**Calculated minimum optical phonon frequency, elastic constant C13 and shear modulus, crystals of four elements**

Calculated values of minimum optical phonon frequency, elastic constant C13 and shear modulus for 15 crystals of four elements are given below. All runs used PET-OMAD-S in UPET 0.3.1.

| crystal | structure | min. optical phonon at Γ (cm⁻¹) | C13 (GPa) | shear modulus (GPa) |
|---|---|---|---|---|
| TaVCN | P31m | 160.94 | 155 | 181.1 |
| ZrNiRuSi2 | I-4m2 | 141.14 | 129 | 86.0 |
| Mg2BeAsP | P3m1 | 112.53 | 52 | 29.4 |
| Hf2TiNbN4 | R3m | 103.81 | 206 | 143.1 |
| HfTaWC3 | P3m1 | 98.96 | 213 | 167.0 |
| ZrHfAl4C5 | R3m | 98.57 | 85 | 125.7 |
| HfTi2NbN4 | P-6m2 | 93.45 | 138 | 142.3 |
| PdPtPbSb | P3m1 | 79.88 | 89 | 30.1 |
| TaNbWC3 | P3m1 | 65.36 | 251 | 134.6 |
| GaB2SbAs2 | P3m1 | 64.49 | 44 | 56.4 |
| Ta2VMoC2 | P3m1 | 56.30 | 148 | 101.8 |
| Ta2V2CN | P3m1 | 53.04 | 156 | 92.0 |
| Al3In2As2P3 | R3m | 36.35 | 38 | 33.2 |
| GaIn2SbP2 | P3m1 | 24.03 | 36 | 22.4 |
| Mg2CdBiCl3 | P4/mmm | -139.68 | 23 | 23.3 |

Of the crystals in the table, TaVCN had the highest shear modulus (181.1 GPa) and GaIn2SbP2 the lowest shear modulus (22.4 GPa). A higher shear modulus tended to go with a higher elastic constant C13 in this table. One case ran the other way: TaVCN, with the higher shear modulus (181.1 GPa against 134.6 GPa for TaNbWC3), had an elastic constant C13 of 155 GPa, lower than the 251 GPa of TaNbWC3. Averaged over the 3 crystals that contain phosphorus, the shear modulus was 28.3 GPa, against 107.0 GPa for the rest. Imaginary phonon frequencies were entered in the table as negative numbers. Any such entry showed that the structure was not stable in this form.